Crystals of space group R-3m compared by Fermi velocity and formation energy

This table covers 9 crystals of space group R-3m. Their Fermi velocity and formation energy were calculated in VASP at the PBE level. Mean atomic masses come from the chemical formulas, not from the calculations.

```
crystal,mean Fermi velocity (×10⁵ m/s),mean atomic mass (u),formation energy (eV/atom)
Cd2SbI,6.931,118.4,-0.1927
Cd2AsI,5.745,106.7,-0.2283
Hf2SiO,3.543,100.3,-1.2397
Cd2PI,5.097,95.7,-0.1925
EuZnSe2,1.334,93.8,-1.1306
HfNbSi2,3.922,81.9,-0.3939
Cu3Ru,4.325,72.9,0.1532
AuBO2,2.733,59.9,-0.5165
Al3Co,5.196,35.0,-0.1719
```

Broadly, a higher formation energy goes with a higher Fermi velocity in this set. Cu3Ru runs against this trend: its formation energy is higher than that of Cd2SbI (0.1532 eV/atom against −0.1927 eV/atom), yet its Fermi velocity, at 4.325 ×10⁵ m/s, is lower than the 6.931 ×10⁵ m/s of Cd2SbI. Of all entries, Cd2SbI has the highest Fermi velocity, at 6.931 ×10⁵ m/s, and EuZnSe2 the lowest, at 1.334 ×10⁵ m/s.